# Films with (11-20) faces: band gap and electron affinity

We calculated the band gap and electron affinity of 8 films with (11-20) faces with HSE03, using VASP 6.6.1, and collected the results in the table. The structures used here come from an earlier relaxation with PBEsol, a different method.

<table>
<tr><th>crystal</th><th>crystal structure</th><th>film</th><th>band gap (eV)</th><th>electron affinity (eV)</th></tr>
<tr><td>AlInP2(11-20)</td><td>R3m</td><td>10.0 Å</td><td>1.5</td><td>4.2</td></tr>
<tr><td>Al2GaP2N(11-20)</td><td>P3m1</td><td>7.3 Å</td><td>2.1</td><td>3.9</td></tr>
<tr><td>Be3CdSeS3(11-20)</td><td>R3m</td><td>7.2 Å</td><td>3.1</td><td>3.1</td></tr>
<tr><td>Y2ScAlO6(11-20)</td><td>P-6m2</td><td>7.0 Å</td><td>4.3</td><td>1.6</td></tr>
<tr><td>BN(11-20)</td><td>wurtzite</td><td>5.1 Å</td><td>5.1</td><td>2.2</td></tr>
<tr><td>CdO(11-20)</td><td>wurtzite</td><td>7.3 Å</td><td>1.7</td><td>5.0</td></tr>
<tr><td>Si2Ge(11-20)</td><td>P3m1</td><td>5.9 Å, H-capped</td><td>2.0</td><td>3.1</td></tr>
<tr><td>Zn2TeS(11-20)</td><td>P3m1</td><td>4.0 Å</td><td>3.7</td><td>2.6</td></tr>
</table>

Crystals with a larger electron affinity mostly have a smaller band gap. Si2Ge(11-20) and Al2GaP2N(11-20) break the rule: Al2GaP2N(11-20) has a larger electron affinity (3.9 eV against 3.1 eV) and still a larger band gap (2.1 eV against 2.0 eV). BN(11-20) has the largest band gap, 5.1 eV, and AlInP2(11-20) the smallest, 1.5 eV.